The distance to the site's neighbours, change in volume per atom and density of states near the Fermi level of point defects in crystals that contain nitrogen

Below are calculated values of the distance to the site's neighbours, change in volume per atom and density of states near the Fermi level for 17 point defects in crystals that contain nitrogen. The method is r2SCAN, and the program is VASP.

\begin{tabular}{lrrrrr}
\hline
crystal & crystal structure & defect & mean distance to neighbours (Å) & change in volume (\%) & DOS within 0.4 eV of the Fermi level (states/eV per atom) \\
\hline
Fe2N & P-31m & C-doped, cell of 27 atoms & 1.97 & -1.1 & 0.6 \\
VCrWN3 & P3m1 & 16.7\% C & 2.10 & 0.2 & 0.5 \\
Ti8Al4CN3 & P-3m1 & 11.1\% O & 2.12 & -0.2 & 0.4 \\
TiN & rock salt & 25\% O & 2.12 & 0.5 & 0.5 \\
ZrTiN2 & P3m1 & 5.56\% C & 2.13 & 0.4 & 0.4 \\
ZrWN2 & P-6 & 16.7\% Ti & 2.17 & -1.8 & 0.2 \\
Ti2CN & R-3m & 25\% W & 2.17 & 1.4 & 0.3 \\
Nb2Mo2CN3 & P3m1 & 12.5\% V & 2.20 & -1.1 & 0.4 \\
TiNb2N3 & Cmcm & 25\% Hf & 2.21 & 1.5 & 0.4 \\
ZrHfTiN3 & P3m1 & Nb-doped, cell of 24 atoms & 2.23 & 0.8 & 0.3 \\
WN & P6\_3/mmc & Ta-doped, cell of 32 atoms & 2.25 & 0.4 & 0.3 \\
ZrHfN2 & Pm & 16.7\% C & 2.27 & 1.3 & 0.3 \\
Hf4CN3 & I4/mmm & 6.67\% B & 2.28 & 1.0 & 0.2 \\
HfMoCN & P3m1 & P-doped, cell of 36 atoms & 2.39 & 2.9 & 0.4 \\
ZrTiCN & R3m & Si-doped, cell of 28 atoms & 2.44 & 4.0 & 0.3 \\
ZrN & NiAs type & 5.56\% P & 2.44 & 2.9 & 0.3 \\
HfTiN & Cmmm & 12.5\% Pb & 2.53 & 2.0 & 0.5 \\
\hline
\end{tabular}

The change in volume per atom of Si-doped ZrTiCN is 4.0 %, the largest in the table. The change in volume per atom of ZrWN2 with 16.7% Ti is −1.8 %, the smallest. The distance to the site's neighbours and the change in volume per atom tend to rise together. Where the distance to the site's neighbours is larger, the change in volume per atom is mostly larger too. Compare Nb2Mo2CN3 with 12.5% V with TiN with 25% O. The distance to the site's neighbours is larger for Nb2Mo2CN3 with 12.5% V (2.20 Å) than for TiN with 25% O (2.12 Å). Still, the change in volume per atom of Nb2Mo2CN3 with 12.5% V is smaller, at −1.1 % against 0.5 %. Nb2Mo2CN3 with 12.5% V and TiNb2N3 with 25% Hf have nearly the same distance to the site's neighbours, 2.20 Å and 2.21 Å. Their change in volume per atom differs clearly, −1.1 % against 1.5 %.